Crystals that contain hydrogen compared by density and volume per atom

The table lists the density and volume per atom of 14 crystals that contain hydrogen, calculated with PBE in the unnamed code. The mean atomic mass in the table follows from the formula rather than from the calculations.

| crystal | structure | density (g/cm³) | mean atomic mass (u) | volume per atom (Å³) |
|---|---|---|---|---|
| LiH3 | P6_3/mmc | 0.4 | 2.5 | 9.2 |
| BeH2 | P6_422 | 0.7 | 3.7 | 8.7 |
| LiH | R-3m | 0.8 | 4.0 | 8.1 |
| NaH4 | Cmmm | 1.0 | 5.4 | 9.3 |
| TiH6 | Pm-3m | 2.6 | 7.7 | 5.0 |
| VH6 | Pm-3m | 1.9 | 8.1 | 7.0 |
| MgH2 | Pbcn | 1.4 | 8.8 | 10.1 |
| ZrH4 | P6/mmm | 4.2 | 19.1 | 7.6 |
| MgZr2H6 | P-3m1 | 4.4 | 23.6 | 8.9 |
| HfHCl3 | Pc | 2.7 | 57.2 | 35.6 |
| InH | P4/nmm | 5.6 | 57.9 | 17.1 |
| SnH | P4/nmm | 6.0 | 59.9 | 16.5 |
| CsH | CsCl type | 3.9 | 67.0 | 28.6 |
| BaH | Imma | 4.4 | 69.2 | 26.0 |

When we move to crystals whose mean atomic mass is higher, the volume per atom mostly becomes larger too. VH6 runs against this tendency: its mean atomic mass is higher than that of LiH3 (8.1 u against 2.5 u), yet its volume per atom is smaller (7.0 Å³ against 9.2 Å³). Of all entries, HfHCl3 has the largest volume per atom, at 35.6 Å³, and TiH6 the smallest volume per atom, at 5.0 Å³. A similar mean atomic mass, 57.2 u for HfHCl3 and 57.9 u for InH, does not bring a similar volume per atom. The values are 35.6 Å³ and 17.1 Å³.